The table below lists the substitution energy and density of states near the Fermi level of 15 point defects in crystals that contain tungsten, calculated with r2SCAN in VASP 6.6.1.

| crystal | crystal structure | defect | substitution energy (eV) | DOS within 0.4 eV of the Fermi level (states/eV per atom) |
|---|---|---|---|---|
| W3Si5Ge | Fmm2 | Mo-doped, cell of 27 atoms | -0.5 | 0.113 |
| WB3 | R-3m | C-doped, cell of 32 atoms | 1.5 | 0.123 |
| W4Si5Ge3 | Amm2 | As-doped, cell of 24 atoms | 0.5 | 0.161 |
| Ta3WN4 | P-6m2 | Bi-doped, cell of 32 atoms | 6.9 | 0.239 |
| NbAl10W | P312 | Si-doped, cell of 48 atoms | 0.3 | 0.272 |
| WMoSi4C6 | P3m1 | B-doped, cell of 48 atoms | 1.7 | 0.284 |
| Nb2WSi3C6 | P3m1 | Sn-doped, cell of 48 atoms | 6.5 | 0.289 |
| NbW2S6 | – | Bi-doped, sheet, cell of 45 atoms | 2.6 | 0.303 |
| NbWSi2C4 | P3m1 | B-doped, cell of 32 atoms | 0.6 | 0.334 |
| TaWO4 | P-42_1m | N-doped, cell of 24 atoms | 2.9 | 0.335 |
| W | bcc | Y-doped, cell of 32 atoms | 2.3 | 0.396 |
| W2C | P-31m | Cr-doped, cell of 27 atoms | 0.2 | 0.556 |
| CoWP | Pnma | Re-doped, cell of 24 atoms | 0.2 | 0.564 |
| Ir3W | P6_3/mmc | Co-doped, cell of 24 atoms | 0.7 | 0.575 |
| Rh3W | P6_3/mmc | Mo-doped, cell of 24 atoms | 0.0 | 0.708 |

A trend linking the density of states near the Fermi level to the substitution energy cannot be discerned among these values. The highest substitution energy belongs to Bi-doped Ta3WN4 (6.9 eV), the lowest to Mo-doped W3Si5Ge (-0.5 eV). With almost equal density of states near the Fermi level values of 0.284 states/eV per atom and 0.289 states/eV per atom, B-doped WMoSi4C6 and Sn-doped Nb2WSi3C6 nevertheless show distinctly different substitution energy values, 1.7 eV and 6.5 eV.

Each defect is neutral, and its energy is taken relative to the pure elements with which atoms are exchanged.